The table lists density of states near the Fermi level, formation energy, degree of spin polarisation near the Fermi level and maximum atomic spin moment for 10 crystals that contain titanium, calculated with PBEsol in VASP.

| crystal | DOS within 0.2 eV of the Fermi level (states/eV per atom) | formation energy (eV/atom) | degree of spin polarisation (%) | max. spin moment of an atom (μB) |
|---|---|---|---|---|
| Zr2Ti2CrN5 (Immm) | 0.394 | -1.61 | 4.48 | 2.479 |
| TiPbN2 (P-6m2) | 0.718 | 0.07 | 41.05 | 0.858 |
| TiTaCoRu (P4mm) | 0.888 | -0.39 | 2.81 | 1.070 |
| Sc2TiInO6 (R3) | 0.418 | -2.93 | 66.22 | 0.621 |
| Ti2Al3Co3 (R3m) | 1.088 | 0.05 | 33.54 | 1.839 |
| TiMnPb2O6 (P4/mmm) | 0.153 | -1.94 | 93.66 | 2.679 |
| Ti2Cu3 (I4/mmm) | 0.881 | -0.08 | 4.85 | 0.286 |
| Ti2MnAl2FeNi2 (P-4m2) | 0.547 | -0.51 | 12.04 | 0.498 |
| TiCrCN (P4/mmm) | 0.720 | -0.85 | 36.42 | 1.376 |
| HfTiSi (half-Heusler) | 1.347 | 0.46 | 32.20 | 1.309 |

In this set of crystals, maximum atomic spin moment shows no clear dependence on formation energy.